The table below gives minimum direct gaps for 10 crystals that contain arsenic, calculated with PBE+D3 using CP2K 2026.2. The structures used here are not relaxed with the same method. They were relaxed earlier with PBE. The mean atomic mass in the table is not a result of the calculations. It follows directly from the formula.

| crystal | mean atomic mass (u) | minimum direct gap (eV) |
|---|---|---|
| AlAs (zinc blende) | 51.0 | 1.766 |
| BaZnAsF (P4/nmm) | 74.2 | 0.257 |
| Al4SbAsP2 (Cm) | 45.8 | 0.952 |
| Al6GaAs6N (Imm2) | 49.7 | 0.953 |
| AlGa3As2P2 (Pmm2) | 56.0 | 1.072 |
| CaCd2As2 (P-3m1) | 82.9 | 0.181 |
| Al2Ga3As3P2 (R3m) | 55.0 | 0.898 |
| CaZn2As2 (P-3m1) | 64.1 | 0.405 |
| Ga2AsP (C2/m) | 61.3 | 0.676 |
| Al6GaAs6P (Imm2) | 50.9 | 1.467 |

As a rule, the minimum direct gap is smaller where the mean atomic mass is higher. This is a tendency, not a strict law. AlAs and Al4SbAsP2 go against this tendency. AlAs has the higher mean atomic mass of the two (51.0 u against 45.8 u), yet its minimum direct gap (1.766 eV) is larger than that of Al4SbAsP2 (0.952 eV). Of the crystals listed, AlAs has the largest minimum direct gap (1.766 eV) and CaCd2As2 the smallest (0.181 eV). Averaging the minimum direct gap over the 6 crystals that contain aluminium gives 1.185 eV. The same average over the other crystals gives 0.380 eV.